# Computed mean nearest-neighbour distance and density of crystals of space group Cm

For 9 crystals of space group Cm, the mean nearest-neighbour distance and density were calculated with PET-OMAD-S in UPET. The results are given below. The mean atomic mass is computed from the formula and is not an output of the calculations.

```
crystal       mean atomic mass (u)  mean nearest-neighbour distance (Å)  density (g/cm³)
Si7Sn                        39.41                               2.3777              3.0
Al4GaSbP4                    42.33                               2.3926              3.2
Al3InAsP3                    45.45                               2.3974              3.4
Y3Sc2In3N8                   50.82                               2.3047              6.6
Al2GaIn3AsP5                 58.16                               2.4189              4.2
AlIn2P3                      58.26                               2.4399              4.1
GaAlAs2                      61.64                               2.4526              4.5
Al3In3As5P                   69.25                               2.4767              4.6
GaIn3Sb2As2                 100.94                               2.6319              5.6
```

The largest and smallest values of density are found for Y3Sc2In3N8 (6.6 g/cm³) and Si7Sn (3.0 g/cm³) respectively. The mean atomic mass mostly increases along with the density, with some exceptions.

Compare Y3Sc2In3N8 and GaAlAs2: the density is 6.6 g/cm³ for Y3Sc2In3N8 and 4.5 g/cm³ for GaAlAs2, so Y3Sc2In3N8 has the higher density. Its mean atomic mass is nevertheless lower, at 50.82 u against 61.64 u. GaAlAs2 is less dense than Y3Sc2In3N8 although its atoms are heavier. The reason is the volume per atom, which is 22.83 Å³ for GaAlAs2 against 12.86 Å³ for Y3Sc2In3N8. The 6 crystals that contain indium have a mean density of 4.8 g/cm³, against 3.6 g/cm³ for the others.